### Calculated density, formation energy and mean nearest-neighbour distance of crystals that contain chromium

Calculations with r2SCAN in the unnamed code gave the density, formation energy and mean nearest-neighbour distance of the 19 crystals that contain chromium in this table. Only the mean atomic mass is taken from the formula. The calculations do not supply it.

```
crystal       structure  density (g/cm³)  mean atomic mass (u)  formation energy (eV/atom)  mean nearest-neighbour distance (Å)
Cr3MoO12           Pmm2            3.382                 27.75                      -1.605                                1.682
ScCrO3              R3c            4.579                 28.99                      -3.120                                1.992
Ta4Cr3RuN4         I4mm           12.762                 86.41                      -0.777                                2.101
TaCrN            P4/nmm           12.398                 82.32                      -0.817                                2.102
NbCrC2            P-6m2            7.073                 42.23                      -0.007                                2.112
Ta4CrRu3N4         I4mm           13.405                 94.59                      -0.698                                2.117
Nb2CrWN2           P4mm           10.568                 74.94                      -0.840                                2.122
Nb3CrN4            Imm2            7.862                 48.34                      -1.043                                2.155
TaCrMoC3           P3m1            9.888                 60.82                      -0.206                                2.155
Cr3Si             Pm-3n            6.800                 46.02                      -0.156                                2.306
VCrAs2           Pmc2_1            7.228                 63.20                      -0.303                                2.396
Sc6Cr2CN          Fm-3m            3.616                 39.97                      -0.551                                2.439
Cr6GeSn           P-6m2            7.997                 62.91                       0.403                                2.459
Ta3NbCr8           P3m1           10.620                 87.64                       0.094                                2.551
Cr2Tl            I4/mmm           11.458                102.79                       0.786                                2.552
Cr2MoGe6           C222            8.295                 70.64                       0.159                                2.569
NbCr2       cubic Laves            7.915                 65.63                       0.149                                2.585
Na3CrBr6          P-31c            3.472                 60.04                      -1.606                                2.652
Nb5Cr4W          P4/mmm            9.386                 85.64                       0.153                                2.688
```

The density ranges from 3.382 g/cm³ for Cr3MoO12 to 13.405 g/cm³ for Ta4CrRu3N4. Crystals with a higher mean atomic mass mostly have a higher density. The tendency does not hold for NbCr2 against TaCrMoC3. With a mean atomic mass of 65.63 u against 60.82 u, NbCr2 still has a density of 7.915 g/cm³, which is lower than the 9.888 g/cm³ of TaCrMoC3. NbCr2 has the heavier atoms yet is the less dense of the two. The reason is that they take up more room: the volume per atom is 13.77 Å³ for NbCr2 against 10.21 Å³ for TaCrMoC3. TaCrMoC3 and Na3CrBr6 nearly match in mean atomic mass (60.82 u, 60.04 u). In density they clearly do not (9.888 g/cm³, 3.472 g/cm³).